# Volume per atom and density for a set of crystals of space group P6_3/mmc

Below are volume per atom and density for 19 crystals of space group P6_3/mmc. These are calculated values, obtained with PBEsol in the unnamed code. Mean atomic masses are given from the formula and are not calculation results.

| crystal | mean atomic mass (u) | volume per atom (Å³) | density (g/cm³) |
|---|---|---|---|
| Cs | 132.91 | 111.1 | 2.0 |
| Na | 22.99 | 36.4 | 1.1 |
| Yb | 173.05 | 32.5 | 8.8 |
| Pb | 207.20 | 29.9 | 11.5 |
| Tl | 204.38 | 28.4 | 11.9 |
| Sc | 44.96 | 23.6 | 3.2 |
| BaH2 | 46.45 | 16.1 | 4.8 |
| TiP | 39.42 | 15.0 | 4.4 |
| Pd | 106.42 | 14.6 | 12.1 |
| Ru3W | 121.76 | 13.9 | 14.6 |
| VIr3 | 156.90 | 13.6 | 19.1 |
| Nb2CS | 57.47 | 13.4 | 7.1 |
| Ti2AlN | 34.18 | 12.9 | 4.4 |
| Ni3Sn | 73.70 | 12.4 | 9.8 |
| GaN | 41.87 | 11.2 | 6.2 |
| Co3W | 90.16 | 11.2 | 13.4 |
| CoAgO2 | 49.70 | 10.7 | 7.7 |
| Co | 58.93 | 10.4 | 9.4 |
| ReB2 | 69.28 | 9.0 | 12.8 |

In most cases, the crystal with the higher density also has the higher mean atomic mass. CoAgO2 and Cs go against this tendency. CoAgO2 has the higher density of the two (7.7 g/cm³ against 2.0 g/cm³). Yet its mean atomic mass is lower: 49.70 u against 132.91 u.

Cs has the heavier atoms, yet it is less dense than CoAgO2. Its atoms take up more room: 111.1 Å³ per atom against 10.7 Å³. Density is the mean atomic mass divided by the volume per atom, so the larger volume outweighs the heavier atoms. Tl and Pd have nearly the same density, 11.9 g/cm³ and 12.1 g/cm³. Their mean atomic masses differ clearly: 204.38 u against 106.42 u.